# Crystals of three elements: volume per atom and density

Using SevenNet-l3i5 in SevenNet 0.13.0, we calculated the volume per atom and density of 19 crystals of three elements, and the results are listed below.

| crystal | volume per atom (Å³) | density (g/cm³) |
|---|---|---|
| Ta2Nb4C3 (P-3m1) | 14.26 | 9.956 |
| Li5V4O8 (F-43m) | 9.27 | 3.861 |
| LiBeAs (P4/nmm) | 14.55 | 3.458 |
| CaMn2P2 (P-3m1) | 16.90 | 4.164 |
| Ni6As2P (P-6) | 12.15 | 8.091 |
| MgCd2S3 (P6_3mc) | 25.18 | 3.795 |
| ZrInNi4 (F-43m) | 13.71 | 8.901 |
| Al5BN6 (R3) | 9.76 | 3.258 |
| TiVO3 (R3c) | 10.82 | 4.507 |
| Hf5N5O2 (C2/m) | 11.71 | 11.748 |
| Sc3InO6 (R3) | 12.30 | 4.666 |
| TiMnO3 (R-3) | 11.26 | 4.448 |
| MnAl2Ni (P4/mmm) | 12.59 | 5.528 |
| Ga8AsP7 (R3) | 19.47 | 4.529 |
| NiWSe4 (P2/c) | 19.23 | 8.035 |
| InCuO3 (R3m) | 11.72 | 6.416 |
| Zr3Ta2C5 (P-6m2) | 12.93 | 8.931 |
| TaAlO4 (P1) | 12.86 | 5.851 |
| YTaO4 (I-4m2) | 15.09 | 6.124 |

For these crystals, density and volume per atom do not follow each other in any clear way. The density follows from two numbers: mean atomic mass in u over volume per atom in Å³, times 1.6605 to convert to g/cm³. For volume per atom, the extremes are MgCd2S3 (25.18 Å³), with the largest value, and Li5V4O8 (9.27 Å³), with the smallest value. On average, the volume per atom is 11.88 Å³ for the 8 crystals that contain oxygen, and 15.52 Å³ for the others.